Crystals of three elements, calculated net spin moment per atom and mean nearest-neighbour distance

The net spin moment per atom and mean nearest-neighbour distance of 8 crystals of three elements in this table come from LDA calculations in VASP.

| crystal | structure | net moment per atom (μB) | mean nearest-neighbour distance (Å) |
|---|---|---|---|
| FeCo2Cu | P4/mmm | 1.38 | 2.438 |
| AlFeCo2 | Heusler | 1.19 | 2.410 |
| PrAlGe | I4_1md | 0.75 | 2.665 |
| MgMn2O4 | spinel | 0.57 | 1.920 |
| VCo2Si | Heusler | 0.48 | 2.403 |
| CdNi2O4 | spinel | 0.25 | 1.955 |
| VFeO4 | Cmmm | 0.24 | 1.854 |
| FeHSe2 | Pnnm | 0.17 | 1.861 |

The mean nearest-neighbour distance is largest for PrAlGe, at 2.665 Å, and smallest for VFeO4, at 1.854 Å. The net spin moment per atom and the mean nearest-neighbour distance tend to rise together: a larger net spin moment per atom mostly comes with a larger mean nearest-neighbour distance. An exception: FeCo2Cu has a larger net spin moment per atom than PrAlGe (1.38 μB against 0.75 μB), while its mean nearest-neighbour distance is smaller (2.438 Å against 2.665 Å).